Density and volume per atom of crystals that contain iridium

For 7 crystals that contain iridium the calculated density and volume per atom are given below. The calculations used PBE+rVV10L and were run in VASP.

| crystal | density (g/cm³) | volume per atom (Å³) |
|---|---|---|
| IrSi (Pnma) | 12.776 | 14.317 |
| AlIr (R-3m) | 12.756 | 14.267 |
| LaIr3Si2 (P6/mmm) | 12.609 | 16.939 |
| CoIr3Si4 (Pm) | 11.396 | 13.622 |
| IrTeO (P3m1) | 10.932 | 17.003 |
| IrSn2 (fluorite) | 10.888 | 21.842 |
| CoIrSi2 (Pmn2_1) | 9.819 | 12.993 |

Of all entries, IrSn2 shows the largest volume per atom (21.842 Å³) and CoIrSi2 the smallest (12.993 Å³). Sorting by density does not bring the volumes per atom into any recognisable order.

To get the density in g/cm³, take the mean atomic mass in u, divide it by the volume per atom in Å³, and multiply by 1.6605. Among the 4 crystals that contain silicon, the mean volume per atom is 14.468 Å³, compared with 17.704 Å³ for the remaining ones. With densities of 10.932 g/cm³ and 10.888 g/cm³, IrTeO and IrSn2 are close in density, yet the volume per atom is 17.003 Å³ for IrTeO and 21.842 Å³ for IrSn2.